Lattice parameter a and transverse speed of sound of crystals with the cubic perovskite structure

For 13 crystals with the cubic perovskite structure, we calculated the lattice parameter a and transverse speed of sound with PBEsol, using GPAW, and collect the results here.

| crystal | a (Å) | transverse speed of sound (km/s) |
|---|---|---|
| GeSiO3 | 3.583 | 5.1 |
| SrFeO3 | 3.807 | 4.2 |
| AlInO3 | 3.686 | 3.8 |
| PbTiO3 | 3.924 | 3.4 |
| KNiF3 | 4.003 | 3.2 |
| KFeF3 | 4.093 | 2.8 |
| CsCaF3 | 4.497 | 2.6 |
| TlBiO3 | 4.235 | 2.4 |
| CsCdCl3 | 5.197 | 2.0 |
| KPbF3 | 4.759 | 1.8 |
| CsSnCl3 | 5.495 | 1.7 |
| CsHgCl3 | 5.277 | 1.6 |
| CsPbBr3 | 5.863 | 1.4 |

In this set, the transverse speed of sound is highest for GeSiO3 (5.1 km/s) and lowest for CsPbBr3 (1.4 km/s). On the whole, entries whose transverse speed of sound is higher show a smaller lattice parameter a. SrFeO3 runs against this trend: its transverse speed of sound is higher than that of AlInO3 (4.2 km/s against 3.8 km/s), yet its lattice parameter a, at 3.807 Å, is larger than the 3.686 Å of AlInO3. Taken as a group, the 5 crystals that contain oxygen have a mean transverse speed of sound of 3.8 km/s, while the others have one of 2.1 km/s.